Here are 12 crystals that contain oxygen. Their minimum direct gaps were calculated with WC in PySCF. Relaxation was done separately, with r2SCAN. Mean atomic mass comes straight from the formula, not from the calculations.

| crystal | minimum direct gap (eV) | mean atomic mass (u) |
|---|---|---|
| ScInW2O8 (P-3m1) | 3.4 | 54.62 |
| CaO (rock salt) | 3.9 | 28.04 |
| ZnPbO2 (P4mm) | 1.9 | 76.14 |
| LuHO2 (Pmn2_1) | 4.3 | 51.99 |
| NbBO4 (I4_1/amd) | 2.7 | 27.95 |
| HfGeO3 (R3m) | 3.6 | 59.82 |
| HfPbO3 (R3m) | 2.9 | 86.74 |
| BSbO4 (I4_1/amd) | 1.5 | 32.76 |
| HfSiO4 (Cmmm) | 1.7 | 45.10 |
| YHO2 (Pmn2_1) | 4.9 | 30.48 |
| InHO2 (Pmn2_1) | 1.8 | 36.96 |
| HfPbO3 (cubic perovskite) | 2.4 | 86.74 |

YHO2 tops the table in minimum direct gap with 4.9 eV, while BSbO4 sits at the bottom with 1.5 eV. Sorting by the mean atomic mass does not sort the minimum direct gap in any clear way. Split the table: the 3 crystals that contain hydrogen average 3.7 eV in minimum direct gap, the others 2.7 eV.